### Table of maximum atomic spin moment, maximum shift of a host atom and outward shift of the neighbours for point defects in crystals that contain indium

We calculate the maximum atomic spin moment, maximum shift of a host atom and outward shift of the neighbours of 6 point defects in crystals that contain indium with PBE in VASP, and the table below gives the results.

| crystal | crystal structure | defect | max. spin moment of an atom (μB) | max. shift of a host atom (Å) | mean outward shift of neighbours (Å) |
|---|---|---|---|---|---|
| Al2In2AsP3 | R3m | Al vacancy (next to 3 As and 1 P), cell of 31 atoms | 0.12 | 0.4 | 0.03 |
| GaInO3 | R32 | Ga vacancy, cell of 39 atoms | 0.30 | 0.2 | 0.20 |
| Al3Ga2InN6 | Cm | Ga vacancy (site 1 of 2), cell of 35 atoms | 0.43 | 0.3 | 0.20 |
| ScAl2InN4 | P3m1 | Al vacancy (site 2 of 2), cell of 31 atoms | 0.49 | 0.4 | 0.34 |
| Sc2AlInO6 | R3 | Sc vacancy (site 2 of 2), cell of 39 atoms | 0.46 | 0.3 | 0.18 |
| GaIn4P5 | R3m | In vacancy (site 2 of 4), cell of 29 atoms | 0.13 | 0.2 | −0.22 |

The maximum atomic spin moment is largest for the Al vacancy in ScAl2InN4, at 0.49 μB, and smallest for the Al vacancy in Al2In2AsP3, at 0.12 μB. Crystals with a larger maximum atomic spin moment mostly have a larger outward shift of the neighbours as well. The Sc vacancy in Sc2AlInO6 and the Ga vacancy in GaInO3 go against this tendency. The maximum atomic spin moment of the Sc vacancy in Sc2AlInO6 is larger (0.46 μB against 0.30 μB), yet its outward shift of the neighbours is smaller (0.18 Å against 0.20 Å).